### Net spin moments per atom of crystals with the spinel structure, a worked exercise

Consider the following 13 crystals with the spinel structure. Their net spin moments per atom were calculated using Quantum ESPRESSO at the PBEsol level, and the results are given in the table. Before these calculations were made, each structure was relaxed using PBE. The mean atomic mass is not a result of the calculations. It follows directly from the chemical formula.

| crystal | net moment per atom (μB) | mean atomic mass (u) |
|---|---|---|
| Cr2CdS4 | 0.86 | 49.23 |
| Cr2FeS4 | 1.39 | 41.15 |
| Mn2ZnSe4 | 1.12 | 70.16 |
| ZnCr2S4 | 0.85 | 42.52 |
| FeAl2O4 | 0.00 | 24.83 |
| Cr2HgS4 | 0.86 | 61.83 |
| MnCr2O4 | 0.14 | 31.85 |
| Al2CoO4 | 0.00 | 25.27 |
| Mn2ZnTe4 | 1.11 | 97.95 |
| ZnCr2O4 | 0.86 | 33.34 |
| MgV2O4 | 0.56 | 27.17 |
| Cr2FeO4 | 0.29 | 31.98 |
| MnAl2O4 | 0.00 | 24.70 |

Of the crystals listed, 3 contain aluminium. Their mean net spin moment per atom is 0.00 μB, against 0.80 μB for the others. As a general tendency, where the mean atomic mass is higher, the net spin moment per atom is larger too. This does not hold for every pair. Although the mean atomic mass of Cr2HgS4 (61.83 u) is higher than that of Cr2FeS4 (41.15 u), the net spin moment per atom of Cr2HgS4 is smaller: 0.86 μB against 1.39 μB.